Table of distance to the site's neighbours and substitution energy for cadmium-doped crystals

For each of 10 cadmium-doped crystals, the following table gives the distance to the site's neighbours and substitution energy as calculated with r2SCAN+D3(BJ) in the unnamed plane-wave code.

| crystal | crystal structure | defect | mean distance to neighbours (Å) | substitution energy (eV) |
|---|---|---|---|---|
| Al3Ru2 | I4/mmm | Cd-doped, cell of 45 atoms | 2.80 | 2.63 |
| Al2GaTe3 | C2/m | Cd-doped, cell of 36 atoms | 2.80 | 0.76 |
| InHgAsSe | R3m | Cd-doped, cell of 28 atoms | 2.62 | 1.06 |
| ZnSnAs2 | I-42d | Cd-doped, cell of 32 atoms | 2.60 | 0.37 |
| GaInAs2 | P3m1 | Cd-doped, cell of 32 atoms | 2.58 | 0.80 |
| GaIn3AsP3 | Cm | Cd-doped, cell of 32 atoms | 2.54 | 1.10 |
| Y2O3 | P-3m1 | Cd-doped, cell of 45 atoms | 2.52 | 8.61 |
| LiTaO3 | R3c | Cd-doped, cell of 40 atoms | 2.34 | 4.26 |
| TiAl2O5 | Cmcm | Cd-doped, cell of 48 atoms | 2.17 | 8.01 |
| SiC | P6_3mc | Cd-doped, cell of 48 atoms | 2.16 | 6.02 |

Despite nearly equal distance to the site's neighbours (2.54 Å for Cd-doped GaIn3AsP3, 2.52 Å for Cd-doped Y2O3), these two crystals differ clearly in substitution energy (1.10 eV and 8.61 eV). Moving to entries with a larger distance to the site's neighbours, one usually finds that the substitution energy is lower.

This does not hold for Cd-doped Al3Ru2 compared with Cd-doped GaInAs2. With a larger distance to the site's neighbours, 2.80 Å versus 2.58 Å, Cd-doped Al3Ru2 nonetheless has a higher substitution energy, 2.63 eV versus 0.80 eV. Another exception concerns Cd-doped Y2O3 and Cd-doped SiC: Cd-doped Y2O3 has the larger distance to the site's neighbours of the two (2.52 Å versus 2.16 Å), yet its substitution energy (8.61 eV) is higher than that of Cd-doped SiC (6.02 eV). On average, crystals that contain oxygen (3 of them) show a distance to the site's neighbours of 2.34 Å, and the others one of 2.59 Å. The defects are neutral, and their energies refer to atoms exchanged with the pure elements.